# Electron affinity, minimum direct gap and ionisation energy across films with (110) faces

Using GPAW with r2SCAN, we computed the electron affinity, minimum direct gap and ionisation energy of 9 films with (110) faces. The table summarizes the results. Before these calculations, the crystal structures were relaxed with PBEsol.

```
crystal,crystal structure,film,electron affinity (eV),minimum direct gap (eV),ionisation energy (eV)
AlN(110),zinc blende,9.3 Å,2.7,3.5,5.90
SrCaPBr(110),P4/mmm,9.2 Å,2.5,0.9,3.40
InAs(110),zinc blende,10.7 Å,4.1,1.0,5.10
CsCl(110),CsCl type,17.2 Å,0.4,5.3,5.71
Cs2PdF6(110),Fm-3m,6.3 Å,4.7,2.9,7.54
GaP(110),zinc blende,21.1 Å,4.2,2.0,5.57
CsI(110),CsCl type,9.6 Å,1.0,4.1,5.12
RbBr(110),rock salt,4.8 Å,1.1,4.9,5.98
TiC(110),zinc blende,8.3 Å,3.3,0.5,3.54
```

In this set, the ionisation energy is highest for Cs2PdF6(110) (7.54 eV) and lowest for SrCaPBr(110) (3.40 eV). Looking across the table, minimum direct gap and ionisation energy mostly move together, a larger minimum direct gap usually meaning a higher ionisation energy. CsCl(110) runs against this trend: its minimum direct gap is larger than that of Cs2PdF6(110) (5.3 eV against 2.9 eV), yet its ionisation energy, at 5.71 eV, is lower than the 7.54 eV of Cs2PdF6(110). For the 3 crystals that contain caesium, the mean ionisation energy is 6.12 eV, compared with 4.92 eV for all other entries.